**Record of change in volume per atom and density of states near the Fermi level for point defects in crystals that contain aluminium**

This entry records the change in volume per atom and density of states near the Fermi level of 8 point defects in crystals that contain aluminium. The values came from PBEsol calculations run in GPAW.

```
crystal   crystal structure                      defect  change in volume (%)  DOS within 0.4 eV of the Fermi level (states/eV per atom)
Al6Cu2Pt              P-3m1                    16.7% Si                  -2.1                                                      0.287
SrAl4                I4/mmm  Na-doped, cell of 25 atoms                  -0.8                                                      0.287
Al4Cu                I4/mmm  Si-doped, cell of 25 atoms                  -0.6                                                      0.331
AlNi                   R-3m                      25% Co                  -0.5                                                      0.632
Al6CuPt2              P-3m1                    16.7% Ge                   0.1                                                      0.322
MnAl                 P4/mmm                      25% Ga                   0.2                                                      0.576
Al5Mo3                 Pmmm                    8.33% Nb                   0.6                                                      0.634
SrAl2           cubic Laves                    12.5% Ba                   1.0                                                      0.503
```

The mean density of states near the Fermi level was 0.313 states/eV per atom among the 3 crystals that contain copper and 0.526 states/eV per atom among the rest. A larger change in volume per atom tended to go with a higher density of states near the Fermi level in this table. One case ran the other way: SrAl2 with 12.5% Ba, with the larger change in volume per atom (1.0 % against -0.5 % for AlNi with 25% Co), had a density of states near the Fermi level of 0.503 states/eV per atom, lower than the 0.632 states/eV per atom of AlNi with 25% Co.